# Films with (010) faces: calculated density of states near the Fermi level and net spin moment per atom

The table below lists the density of states near the Fermi level and net spin moment per atom of 10 films with (010) faces, calculated with PBEsol in VASP.

```
crystal          crystal structure                    film  DOS within 0.2 eV of the Fermi level (states/eV per atom)  net moment per atom (μB)
Zr2Ti2CrN5(010)               Immm                   6.5 Å                                                       0.40                      0.27
CoCu5Pt(010)                    Cm                   3.9 Å                                                       0.77                      0.29
CoCuAg2(010)                  C2/m                   6.7 Å                                                       0.83                      0.43
TaCrN2(010)                     Cm                   4.1 Å                                                       0.70                      0.44
Fe2SiGe(010)                Pmn2_1                   5.5 Å                                                       0.77                      0.96
Fe3NiSi2(010)                 Amm2                   5.8 Å                                                       0.72                      1.00
MnCoP(010)                    Pnma                   3.4 Å                                                       0.85                      1.11
FeCoNi(010)                      –  9 Å, Fe at the surface                                                       1.19                      1.66
Fe3CoNiPd(010)                  Cm                   7.2 Å                                                       1.00                      1.84
FeCo(010)                     Imma                   5.9 Å                                                       0.81                      2.22
```

In this set, a higher density of states near the Fermi level generally comes with a larger net spin moment per atom, although the relation is not strict. The trend has exceptions. CoCuAg2(010) has a higher density of states near the Fermi level than Fe3NiSi2(010) (0.83 states/eV per atom against 0.72 states/eV per atom), yet its net spin moment per atom, 0.43 μB, is smaller than that of Fe3NiSi2(010), 1.00 μB.

If we split the table into crystals that contain iron and those that do not, the 5 in the first group have a mean net spin moment per atom of 1.54 μB and the rest a mean of 0.51 μB. The largest net spin moment per atom in the table, 2.22 μB, is found for FeCo(010). At the other end, Zr2Ti2CrN5(010) has the smallest net spin moment per atom, 0.27 μB.